**Crystals that contain antimony: density and mean nearest-neighbour distance**

The following table contains density and mean nearest-neighbour distance for 20 crystals that contain antimony. The values were calculated with UPET at the PET-MAD-S 1.6 level. The column of mean atomic masses is taken from the formulas and does not stem from the calculations.

<table>
<tr><th>crystal</th><th>structure</th><th>density (g/cm³)</th><th>mean nearest-neighbour distance (Å)</th><th>mean atomic mass (u)</th></tr>
<tr><td>Pt5PbSb</td><td>P4/mmm</td><td>16.8</td><td>2.80</td><td>186.3</td></tr>
<tr><td>InSb</td><td>Pmna</td><td>7.0</td><td>3.03</td><td>118.3</td></tr>
<tr><td>La2CuPdSb4</td><td>P-4m2</td><td>7.7</td><td>2.95</td><td>116.9</td></tr>
<tr><td>IrSbS</td><td>Pmn2_1</td><td>9.8</td><td>2.48</td><td>115.3</td></tr>
<tr><td>Ag3Sb</td><td>Cu3Au type</td><td>9.6</td><td>3.01</td><td>111.3</td></tr>
<tr><td>GaIn2Sb2As</td><td>Pm</td><td>5.6</td><td>2.63</td><td>103.0</td></tr>
<tr><td>SbSe</td><td>rock salt</td><td>6.3</td><td>2.98</td><td>100.4</td></tr>
<tr><td>AlIn2Sb2As</td><td>Pm</td><td>5.2</td><td>2.63</td><td>95.8</td></tr>
<tr><td>La5SbN4</td><td>C2/m</td><td>6.5</td><td>2.56</td><td>87.2</td></tr>
<tr><td>AlInBSb3</td><td>Cm</td><td>5.4</td><td>2.45</td><td>86.3</td></tr>
<tr><td>AlGa2Sb2As</td><td>Imm2</td><td>5.0</td><td>2.57</td><td>80.8</td></tr>
<tr><td>Al5GaSb6</td><td>Cm</td><td>4.4</td><td>2.67</td><td>77.9</td></tr>
<tr><td>AlInSbP</td><td>Pm</td><td>4.5</td><td>2.52</td><td>73.6</td></tr>
<tr><td>Ga6SbAs3P2</td><td>P3m1</td><td>5.0</td><td>2.43</td><td>68.9</td></tr>
<tr><td>BSb</td><td>zinc blende</td><td>6.1</td><td>2.27</td><td>66.3</td></tr>
<tr><td>Al3Sb2N</td><td>Imm2</td><td>4.4</td><td>2.17</td><td>56.4</td></tr>
<tr><td>TaSbO5</td><td>Amm2</td><td>6.6</td><td>1.92</td><td>54.7</td></tr>
<tr><td>B5Sb2AsN2</td><td>C2</td><td>5.7</td><td>1.79</td><td>40.1</td></tr>
<tr><td>NbVSb2O10</td><td>Pm</td><td>4.4</td><td>1.85</td><td>39.1</td></tr>
<tr><td>NaSbO3</td><td>R-3</td><td>4.9</td><td>2.05</td><td>38.5</td></tr>
</table>

Crystals with a higher mean atomic mass tend to have a larger mean nearest-neighbour distance as well. This tendency is not followed by IrSbS and Al5GaSb6. Although IrSbS has the higher mean atomic mass (115.3 u against 77.9 u), its mean nearest-neighbour distance is smaller (2.48 Å against 2.67 Å). Among the crystals listed, InSb has the largest mean nearest-neighbour distance, at 3.03 Å, and B5Sb2AsN2 the smallest, at 1.79 Å.